# Values of work function and density of states near the Fermi level across films that contain beryllium

The table lists the work function and density of states near the Fermi level of 10 films that contain beryllium, calculated with PBE in GPAW 26.7.0. The structures used here were obtained from an earlier relaxation with PBEsol.

\begin{tabular}{lrrrr}
\hline
crystal & crystal structure & film & work function (eV) & DOS within 0.2 eV of the Fermi level (states/eV per atom) \\
\hline
Ti3Be2Ga(10-10) & P-3m1 & 14.6 Å & 3.510 & 0.983 \\
Hf3Be2Sn5(11-20) & – & 8 Å, Be at the surface & 4.093 & 0.715 \\
BeAu(001) & P2\_13 & 9.3 Å & 4.218 & 0.253 \\
BeCdOs4Si2(110) & – & 8 Å, Cd at the surface & 4.358 & 0.737 \\
BeAlB(110) & – & 9 Å, Al at the surface & 4.450 & 0.111 \\
Be2GaCo4Ge(11-20) & R-3m & 7.7 Å & 4.625 & 0.775 \\
BeOs4Si2Ge(110) & – & 8 Å, Ge at the surface & 4.803 & 0.554 \\
VBeOs4Si2(110) & – & 8 Å, V at the surface & 4.811 & 0.686 \\
MnBe2Co(110) & Heusler & 7.4 Å & 4.840 & 0.625 \\
BeOs2Si(110) & – & 8 Å, Be at the surface & 4.959 & 0.717 \\
\hline
\end{tabular}

No consistent trend connects the work function with the density of states near the Fermi level here. With 0.983 states/eV per atom, Ti3Be2Ga(10-10) shows the highest density of states near the Fermi level. BeAlB(110) shows the lowest, with 0.111 states/eV per atom.